## Computed Fermi velocity, maximum zone-centre phonon frequency without LO shift and formation energy for a set of crystals that contain platinum

Here we look at 8 crystals that contain platinum. Their Fermi velocity, maximum zone-centre phonon frequency without LO shift and formation energy, as listed below, are results of calculations with PBEsol, performed in VASP 6.6.1. Only the mean atomic mass is not a calculated quantity here, as it follows from the formula.

```
crystal                mean atomic mass (u)  mean Fermi velocity (×10⁵ m/s)  max. phonon at Γ, no LO shift (cm⁻¹)  formation energy (eV/atom)
TaPt (CsCl type)                     188.01                           4.567                                 35.00                       −0.29
TaGaPt2 (Heusler)                    160.21                           5.191                                145.74                       −0.45
MnPtSn (half-Heusler)                122.91                           5.094                                180.23                       −0.27
TiNi2Pt (Heusler)                     90.08                           2.667                                208.37                       −0.49
VPt (P4/mmm)                         123.01                           4.670                                229.28                       −0.58
Zn2NiPt (Pmmm)                        96.13                           8.048                                237.75                       −0.41
AlNiAgPt (F-43m)                      97.16                           5.901                                248.26                       −0.34
TiAlCuPt (P4mm)                       83.37                           3.431                                316.04                       −0.59
```

The table suggests an inverse connection between mean atomic mass and maximum zone-centre phonon frequency without LO shift. Crystals with a higher mean atomic mass usually show a lower maximum zone-centre phonon frequency without LO shift. The tendency does not hold for every pair. Compare AlNiAgPt and TiNi2Pt: AlNiAgPt has the higher mean atomic mass (97.16 u against 90.08 u), while its maximum zone-centre phonon frequency without LO shift is higher (248.26 cm⁻¹ against 208.37 cm⁻¹). The maximum zone-centre phonon frequency without LO shift ranges from 35.00 cm⁻¹ for TaPt to 316.04 cm⁻¹ for TiAlCuPt.